For 9 crystals that contain sodium we calculated the volume per atom and density with PBE, using the unnamed code. The results are collected in the table below. The mean atomic mass is not a calculated quantity but follows directly from the chemical formula.

| crystal | mean atomic mass (u) | volume per atom (Å³) | density (g/cm³) |
|---|---|---|---|
| NaI (Pmma) | 75 | 38.5 | 3.2 |
| Na2I (P6/mmm) | 58 | 36.7 | 2.6 |
| NaLa (WC type) | 81 | 35.8 | 3.8 |
| Na6Bi (P-3m1) | 50 | 34.9 | 2.4 |
| NaPtCl3 (cubic perovskite) | 65 | 24.1 | 4.5 |
| NaMg6Sb (Amm2) | 36 | 23.9 | 2.5 |
| Na2MnAlC6N6 (Fm-3m) | 18 | 15.9 | 1.9 |
| NaGaF2 (P-3m1) | 33 | 15.2 | 3.6 |
| NaF (rock salt) | 21 | 13.0 | 2.7 |

- In general, the volume per atom tends to be larger where the mean atomic mass is higher.
- NaLa and NaI depart from this pattern: with 81 u against 75 u, NaLa has the higher mean atomic mass, yet its volume per atom of 35.8 Å³ is smaller than the 38.5 Å³ found for NaI.
- Of the crystals considered, NaI has the largest volume per atom, at 38.5 Å³, whereas NaF, at 13.0 Å³, has the smallest.

The volumes obtained with PBE tend to be slightly larger than measured ones, so the densities are correspondingly slightly underestimated.